### Sodium vacancies: maximum atomic spin moment, maximum gap near the Fermi level and defect formation energy

This table gives calculated values of the maximum atomic spin moment, maximum gap near the Fermi level and defect formation energy for 10 sodium vacancies, with every calculation done in GPAW at the PBEsol level.

```
crystal      crystal structure                                                                defect  max. spin moment of an atom (μB)  max. gap near the Fermi level (eV)  defect formation energy (eV)
NaClO4                    Cmcm                                          Na vacancy, cell of 35 atoms                              0.05                                5.75                          5.48
NaCl                 rock salt                                          Na vacancy, cell of 53 atoms                              0.04                                5.05                          1.31
NaBH4                 P4_2/nmc                                          Na vacancy, cell of 23 atoms                              0.07                                4.03                          4.29
Na2SeO3                   P321                            Na vacancy (site 2 of 3), cell of 35 atoms                              0.07                                4.00                          4.06
KNaTiO3                   C2/c                                          Na vacancy, cell of 35 atoms                              0.09                                3.67                          4.13
NaH                  rock salt                                          Na vacancy, cell of 53 atoms                              0.02                                3.62                          2.66
Na3SbO3                  I-43m                                          Na vacancy, cell of 27 atoms                              0.06                                2.62                          3.18
Na2MnCl4                  Pbam                                          Na vacancy, cell of 27 atoms                              4.17                                1.40                          2.99
NaRhO2                    R-3m  Na vacancy, −3% biaxial strain in the (0001) plane, cell of 27 atoms                              0.10                                1.27                          1.82
K4Na4AsPCl2                 Pm                   Na vacancy (next to 3 Cl and 1 P), cell of 23 atoms                              0.10                                0.31                          0.47
```

The two ends of the range of maximum atomic spin moment are the Na vacancy in Na2MnCl4, with the largest maximum atomic spin moment of 4.17 μB, and the Na vacancy in NaH, with the smallest maximum atomic spin moment of 0.02 μB. Crystals with a larger maximum atomic spin moment tend to have a smaller maximum gap near the Fermi level, although this is a general tendency and not a strict rule. One exception can be seen when comparing the Na vacancy in NaBH4 with the Na vacancy in NaH. Although the Na vacancy in NaBH4 has the larger maximum atomic spin moment (0.07 μB against 0.02 μB), its maximum gap near the Fermi level of 4.03 eV is larger than that of the Na vacancy in NaH, which is 3.62 eV. Only neutral defects are considered, and their energies are relative to the pure elements with which atoms are exchanged.